We ran PBEsol calculations in the unnamed code on 9 crystals of space group Ccce and collected their minimum optical phonon frequency and lattice parameter a in the table below. Unlike the other columns, the mean atomic mass is simply worked out from the formula.

| crystal | min. optical phonon at Γ (cm⁻¹) | mean atomic mass (u) | a (Å) |
|---|---|---|---|
| Al4Cu | 63.5 | 34.29 | 5.5219 |
| Bi2SeO6 | 56.0 | 65.88 | 5.7065 |
| CuSn4 | 35.1 | 107.68 | 6.2900 |
| In4Ni | 28.8 | 103.59 | 6.1024 |
| AuSi4 | 21.0 | 61.86 | 5.5903 |
| AuPb4 | 19.7 | 205.15 | 6.9003 |
| ZnAl4 | −36.6 | 34.66 | 5.6308 |
| Al4Pt | −47.7 | 60.60 | 5.4519 |
| Al4Pd | −82.5 | 42.87 | 5.4081 |

Where the mean atomic mass is higher, the lattice parameter a is usually larger too. For Al4Pt and ZnAl4 the rule breaks down. The mean atomic mass is 60.60 u for Al4Pt and 34.66 u for ZnAl4, while the lattice parameter a is 5.4519 Å for Al4Pt and 5.6308 Å for ZnAl4, so the lattice parameter a of Al4Pt is smaller.

Al4Pd and Al4Cu are another exception: Al4Pd has the higher mean atomic mass (42.87 u against 34.29 u), yet its lattice parameter a is smaller (5.4081 Å against 5.5219 Å). No crystal in the table has a lattice parameter a above that of AuPb4 (6.9003 Å) or below that of Al4Pd (5.4081 Å). The mean lattice parameter a is 5.5032 Å among the 4 crystals that contain aluminium and 6.1179 Å among the rest. For those new to these tables: negative frequencies are how imaginary modes are written here. Any such mode tells us the structure is not stable as built.